We calculated the minimum direct gaps of 11 crystals that contain arsenic. The method was RPBE, and the program was VASP. The structures used here come from an earlier relaxation with PBEsol. Unlike the other columns, the mean atomic mass follows directly from the formula.

```
crystal	mean atomic mass (u)	minimum direct gap (eV)
Cs2AuAsF6 (Fm-3m)	65.2	1.60
GaAs (zinc blende)	72.3	0.50
Al4Ga4As5P3 (Pm)	53.4	1.18
AlAs (zinc blende)	51.0	2.09
Al3As2P (Cmc2_1)	43.6	2.07
Ga6Sb3AsP2 (Pmm2)	76.7	0.26
Al5As2P3 (Imm2)	37.8	1.39
ZnSiAs2 (I-42d)	60.8	1.20
Al4Ga4Sb3As5 (Pm)	70.4	0.27
Li6NbAsO8 (P2)	21.1	3.46
Al2InAsP2 (P3m1)	50.9	1.81
```

Of all crystals here, Li6NbAsO8 has the largest minimum direct gap. Its value is 3.46 eV. The smallest minimum direct gap belongs to Ga6Sb3AsP2, with 0.26 eV. Crystals with a higher mean atomic mass mostly have a smaller minimum direct gap. There are exceptions. Compare AlAs and Al5As2P3: mean atomic mass 51.0 u and 37.8 u, minimum direct gap 2.09 eV and 1.39 eV. Here the crystal with the higher mean atomic mass has the larger minimum direct gap, against the trend. The minimum direct gap averages 0.55 eV over the 4 crystals that contain gallium. Over the other crystals it averages 1.95 eV.